Calculated maximum atomic spin moment and maximum gap near the Fermi level of point defects in crystals that contain silicon

Below, 9 point defects in crystals that contain silicon are listed together with their maximum atomic spin moment and maximum gap near the Fermi level, which were obtained from HSE06@PBE calculations in GPAW 26.7.0. Prior to these calculations, all structures were relaxed with PBE.

| crystal | crystal structure | defect | max. spin moment of an atom (μB) | max. gap near the Fermi level (eV) |
|---|---|---|---|---|
| SiGeO4 | P2_1 | B-doped, cell of 24 atoms | 0.19 | 4.475 |
| ZrSiO4 | I4_1/amd | N-doped, cell of 36 atoms | 0.27 | 3.260 |
| HfSi2SnO8 | Cmm2 | N-doped, cell of 24 atoms | 0.29 | 3.059 |
| Si2GeN4 | Pm | 6.25% C | 0.23 | 2.358 |
| Zn2SiGeN4 | Pc | N vacancy (site 2 of 4), cell of 31 atoms | 0.14 | 1.806 |
| Si5GeN8 | Pm | S-doped, cell of 28 atoms | 0.19 | 1.784 |
| Si4SnC5 | P3m1 | C interstitial, cell of 31 atoms | 0.24 | 1.160 |
| Si5SnC6 | P3m1 | C interstitial, cell of 37 atoms | 0.24 | 1.146 |
| MgSiN2 | R3m | O-doped, cell of 28 atoms | 0.20 | 1.052 |

For N-doped HfSi2SnO8 a maximum atomic spin moment of 0.29 μB was obtained, the largest in the set, and for the N vacancy in Zn2SiGeN4 one of 0.14 μB, the smallest. No consistent trend of the maximum gap near the Fermi level with the maximum atomic spin moment could be identified in the table. Among the crystals, 4 contain germanium. Their mean maximum atomic spin moment is 0.19 μB, against 0.25 μB for the remainder.